The table lists the density, transverse speed of sound and longitudinal speed of sound of 6 crystals of two elements, calculated with r2SCAN+D3(BJ) in GPAW.

```
crystal     structure  density (g/cm³)  transverse speed of sound (km/s)  longitudinal speed of sound (km/s)
SiSe2           I-42d             4.06                              2.14                                3.61
TiTe2            Pa-3             6.23                              2.38                                4.13
ZnSe        rock salt             6.51                              2.61                                4.71
Mg2Sn    antifluorite             3.67                              3.14                                5.14
Li2Se    antifluorite             2.93                              3.16                                5.09
Li2S     antifluorite             1.68                              4.64                                7.39
```

Transverse speed of sound and density tend to move in opposite directions in this table. ZnSe goes against this: its transverse speed of sound is higher than that of SiSe2 (2.61 km/s against 2.14 km/s), yet its density is higher (6.51 g/cm³ against 4.06 g/cm³). Density ranges from 1.68 g/cm³ for Li2S to 6.51 g/cm³ for ZnSe.